The table lists band gap, density and mean nearest-neighbour distance for 7 crystals that contain arsenic, calculated with RPBE+D3 in GPAW. Unlike the other columns, the mean atomic mass follows from the formula alone.

| crystal | structure | band gap (eV) | density (g/cm³) | mean nearest-neighbour distance (Å) | mean atomic mass (u) |
|---|---|---|---|---|---|
| GaAlAs2 | P-4m2 | 1.06 | 4.4 | 2.474 | 61.64 |
| Ga4As3P | P-43m | 0.66 | 4.8 | 2.440 | 66.83 |
| GaInAs2 | P-4m2 | 0.00 | 5.3 | 2.545 | 83.60 |
| B4AsN3 | P-6m2 | 0.37 | 2.8 | 1.629 | 20.02 |
| Ga4SbAs3 | P-43m | 0.00 | 5.2 | 2.523 | 78.18 |
| AlAs | wurtzite | 1.82 | 3.6 | 2.469 | 50.95 |
| GaAs | wurtzite | 0.36 | 5.1 | 2.483 | 72.32 |

Values of mean nearest-neighbour distance run from 1.629 Å (B4AsN3) up to 2.545 Å (GaInAs2). Crystals whose mean atomic mass is higher tend to have a larger mean nearest-neighbour distance as well. This does not hold for Ga4As3P and GaAlAs2. Although Ga4As3P has the higher mean atomic mass (66.83 u against 61.64 u), its mean nearest-neighbour distance of 2.440 Å is smaller than the 2.474 Å of GaAlAs2. Measured band gaps are usually larger than those from RPBE+D3.